The table lists 10 crystals that contain boron with their Young's modulus, longitudinal speed of sound and Poisson's ratio. We calculate all values with AM05 in VASP.

```
crystal,Young's modulus (GPa),longitudinal speed of sound (km/s),Poisson's ratio
BSb (zinc blende),203.72,5.99,0.1773
B4Sb3As (P-43m),219.56,6.29,0.1721
B2SbAs (P-4m2),238.95,6.66,0.1657
B4SbAs3 (P-43m),263.44,7.12,0.1578
BAs (zinc blende),295.50,7.72,0.1481
BaB6 (Pm-3m),308.44,8.63,0.1558
LaB6 (Pm-3m),321.42,8.64,0.2024
CaB6 (Pm-3m),213.09,10.34,0.2660
B3PN2 (Imm2),578.78,13.55,0.1451
B3PN2 (I-4m2),582.66,13.56,0.1466
```

As a rule, a higher Young's modulus comes with a higher longitudinal speed of sound. The rule is a tendency, not a law. An exception is B4SbAs3 against CaB6. Its Young's modulus is higher (263.44 GPa against 213.09 GPa), yet its longitudinal speed of sound is lower (7.12 km/s against 10.34 km/s).